To get a feel for how such data can be read, we start from a table of 9 films with (100) faces. Their mean nearest-neighbour distance and surface energy were calculated with PET-OMAD-S in UPET.

| crystal | crystal structure | film | mean nearest-neighbour distance (Å) | surface energy (J/m²) |
|---|---|---|---|---|
| VO2(100) | P4_2/mnm | 4.6 Å | 1.782 | 0.864 |
| VIrO4(100) | Cmmm | 6.3 Å | 1.858 | 1.028 |
| NaYZnN2(100) | I4mm | 3.5 Å | 1.947 | 0.815 |
| ZrHfO4(100) | P2_1 | 5.0 Å | 1.992 | 1.662 |
| SnO2(100) | P4_2/mnm | 7.2 Å | 2.029 | 1.288 |
| HfO2(100) | P2_1/c | 15.1 Å | 2.036 | 1.780 |
| PtIrSiGe(100) | Pmn2_1 | 3.6 Å | 2.383 | 1.324 |
| VSbTe4(100) | Pmn2_1 | 3.6 Å | 2.539 | 0.255 |
| CaZn2Ge2(100) | P4/nmm | 6.3 Å | 2.616 | 0.788 |

Of all the crystals listed, CaZn2Ge2(100) has the largest mean nearest-neighbour distance (2.616 Å) and VO2(100) the smallest (1.782 Å). Knowing the surface energy of a crystal in this table does not tell us much about its mean nearest-neighbour distance, since the two show no clear relation here.